For 6 point defects in crystals that contain zinc I computed the change in volume per atom, distance to the site's neighbours and density of states near the Fermi level with PBEsol in the unnamed plane-wave code. The table gives the results.

| crystal | crystal structure | defect | change in volume (%) | mean distance to neighbours (Å) | DOS within 0.4 eV of the Fermi level (states/eV per atom) |
|---|---|---|---|---|---|
| La2Zn17 | R-3m | Ca-doped, cell of 38 atoms | -0.49 | 3.271 | 0.3 |
| HfZn2 | cubic Laves | Nb-doped, cell of 24 atoms | -1.06 | 2.998 | 0.9 |
| ZnAgPt2 | P4/mmm | Cd-doped, cell of 32 atoms | 0.32 | 2.785 | 0.4 |
| ZnAlCu12Bi2 | P-6m2 | 16.7% Pb | -0.55 | 2.708 | 0.3 |
| Lu2Zn17 | R-3m | Cd-doped, cell of 38 atoms | 1.56 | 2.655 | 0.2 |
| ZnCuS2 | P3m1 | Au-doped, +2% biaxial strain in the (0001) plane, cell of 36 atoms | 0.78 | 2.416 | 0.5 |

In general, where the change in volume per atom is larger, the distance to the site's neighbours tends to be smaller. This does not hold for Ca-doped La2Zn17 and Nb-doped HfZn2. With -0.49 % against -1.06 %, Ca-doped La2Zn17 has the larger change in volume per atom, yet its distance to the site's neighbours is larger: 3.271 Å against 2.998 Å.